The table lists the density, volume per atom and formation energy of 15 crystals that contain phosphorus, calculated with PBE in the unnamed plane-wave code.

```
crystal,structure,density (g/cm³),volume per atom (Å³),formation energy (eV/atom)
B6SbP2N3,P31m,4.1,9.82,0.1625
SrHgPCl,Pmm2,5.0,29.45,-0.9873
Ba3BiP,P-6m2,4.3,49.81,-0.7959
Cd2Sn2AsP3,Cm,4.8,27.11,-0.0978
Ga3InP4,Amm2,4.2,22.23,-0.3595
In6SbAs2P3,Cm,5.9,24.51,0.0171
In7As6P,R3m,5.2,29.13,-0.2367
Mn3FeP4,Pm,6.1,11.79,-0.6355
In4As2PN,Cm,5.5,24.88,-0.0491
Co3Ni3P4,Pmm2,6.7,11.82,-0.5099
Rb2P3,Fmmm,2.6,33.13,-0.4676
InP,zinc blende,4.6,26.45,-0.2436
Al4AsPS3,P-6m2,2.9,19.70,-0.4530
Ga3As2P,Cc,4.8,22.69,-0.3739
Al3In3Sb2AsP3,Amm2,4.3,26.66,-0.2800
```

Among the listed crystals, formation energy is highest for B6SbP2N3 (0.1625 eV/atom) and lowest for SrHgPCl (-0.9873 eV/atom). Within this table, volume per atom does not follow formation energy in any evident way. The 3 crystals that contain antimony have a mean formation energy of -0.0335 eV/atom, against -0.4341 eV/atom for the remainder.